Exercise: comparing effective hole mass and minimum direct gap across crystals of three elements

For this exercise, 7 crystals of three elements were calculated with AM05 in VASP 6.6.1, and the table gives their effective hole mass and minimum direct gap. These calculations start from structures that had already been relaxed with r2SCAN.

```
crystal   structure  hole mass (mₑ)  minimum direct gap (eV)
Zr3Ge3N8         C2            0.96                     1.59
InCu7O4        C2/m            1.40                     0.59
BaFe2S4        I4/m            1.62                     0.67
SiGeO4      P-42_1m            1.27                     3.17
ScTaO4       P2_1/c            2.71                     2.62
In2HgS4         I-4            0.38                     1.18
Ga2HgS4         I-4            0.43                     1.65
```

Looking down the effective hole mass column, the largest value belongs to ScTaO4 (2.71 mₑ) and the smallest to In2HgS4 (0.38 mₑ). In this table, the effective hole mass and the minimum direct gap show no clear relation. Splitting the table helps: the 3 crystals that contain oxygen average 1.79 mₑ in effective hole mass, while the others average 0.85 mₑ.